The change in volume per atom and distance to the site's neighbours of point defects in crystals that contain tellurium, as calculated

The table lists change in volume per atom and distance to the site's neighbours for 6 point defects in crystals that contain tellurium. I calculated every value with r2SCAN, running VASP 6.6.1.

| crystal | crystal structure | defect | change in volume (%) | mean distance to neighbours (Å) |
|---|---|---|---|---|
| Mo3Te4 | R-3 | P-doped, cell of 28 atoms | −1.410 | 2.426 |
| Hg4Te3Se | P-43m | 16.7% Sb | −0.750 | 2.729 |
| ZnTe | zinc blende | Ag-doped, cell of 32 atoms | 0.422 | 2.735 |
| Zn4TeSe3 | P3m1 | 16.7% Cl | 2.929 | 2.670 |
| PbTe | rock salt | Gd-doped, cell of 32 atoms | −0.205 | 3.170 |
| Zn6Te3SeS2 | P3m1 | 5.56% Ga | 1.107 | 2.646 |

The distance to the site's neighbours and the change in volume per atom don't seem to be related in any clear way here. For Zn4TeSe3 with 16.7% Cl and Zn6Te3SeS2 with 5.56% Ga, a similar distance to the site's neighbours (2.670 Å, 2.646 Å) goes with a clearly different change in volume per atom (2.929 %, 1.107 %). Gd-doped PbTe has the largest distance to the site's neighbours in the table, at 3.170 Å, and P-doped Mo3Te4 the smallest, at 2.426 Å.